Calculated distance to the site's neighbours and change in volume per atom of calcium-doped crystals

Below, the distance to the site's neighbours and change in volume per atom are listed for 10 calcium-doped crystals. These values were obtained from calculations with MACE-MPA-0 in MACE.

\begin{tabular}{lrrrr}
\hline
crystal & crystal structure & defect & mean distance to neighbours (Å) & change in volume (\%) \\
\hline
BaWO4 & I4\_1/a & Ca-doped, cell of 24 atoms & 2.649 & -5.104 \\
ZnO & wurtzite & Ca-doped, cell of 36 atoms & 2.205 & 2.049 \\
SrRuO3 & Imma & Ca-doped, cell of 30 atoms & 2.399 & -0.949 \\
Y2ScInN4 & R-3m & Ca-doped, cell of 32 atoms & 2.450 & 1.506 \\
MgO2 & Pa-3 & Ca-doped, cell of 48 atoms & 2.315 & 2.068 \\
BaSi2 & P6/mmm & Ca-doped, cell of 36 atoms & 3.394 & -1.334 \\
Hf3N4 & I-43d & Ca-doped, cell of 28 atoms & 2.420 & 1.327 \\
YSc2N3 & Immm & Ca-doped, cell of 30 atoms & 2.423 & 0.170 \\
ZrO2 & P4\_2/nmc & Ca-doped, cell of 48 atoms & 2.304 & 1.775 \\
SnS & Pnma & Ca-doped, cell of 32 atoms & 2.780 & -0.117 \\
\hline
\end{tabular}

Of all crystals listed, Ca-doped MgO2 has the largest change in volume per atom, at 2.068 %, and Ca-doped BaWO4 the smallest, at -5.104 %. A tendency can be seen for the distance to the site's neighbours to be smaller where the change in volume per atom is larger. This does not hold for Ca-doped Y2ScInN4 and Ca-doped SrRuO3. The change in volume per atom of Ca-doped Y2ScInN4 is larger (1.506 % against -0.949 %), but its distance to the site's neighbours is larger, at 2.450 Å against 2.399 Å.